**Films with (101) faces: calculated surface energy, net spin moment per atom and work function**

Below are surface energy, net spin moment per atom and work function for 11 films with (101) faces. All numbers come from PBE calculations run in VASP 6.6.1.

| crystal | crystal structure | film | surface energy (J/m²) | net moment per atom (μB) | work function (eV) |
|---|---|---|---|---|---|
| Co2B(101) | I4/mcm | 8.1 Å | 2.7 | 0.7 | 4.7 |
| Ni2Pd(101) | I4/mmm | 7.7 Å | 1.8 | 0.6 | 4.7 |
| EuCo2Si2(101) | I4/mmm | 3.6 Å | 1.8 | 1.3 | 4.7 |
| CoPt(101) | P4/mmm | 6.5 Å | 1.7 | 1.2 | 5.2 |
| NiPt(101) | P4/mmm | 17.4 Å | 1.7 | 0.6 | 5.3 |
| LaMn2Si2(101) | I4/mmm | 7.5 Å | 1.6 | 0.9 | 4.4 |
| MnGa(101) | P4/mmm | 8.7 Å | 1.3 | 1.4 | 4.5 |
| BaMn2P2(101) | I4/mmm | 7.3 Å | 1.1 | 0.9 | 3.8 |
| CaCo2As2(101) | I4/mmm | 3.7 Å | 0.9 | 0.0 | 4.5 |
| CrSb2(101) | I4/mcm | 10.8 Å | 0.6 | 0.8 | 4.3 |
| FeO(101) | P4_2/mmc | 4.9 Å | 0.1 | 1.5 | 5.1 |

No clear relation between surface energy and net spin moment per atom shows up in this table. The net spin moment per atom ranges from 0.0 μB for CaCo2As2(101) to 1.5 μB for FeO(101).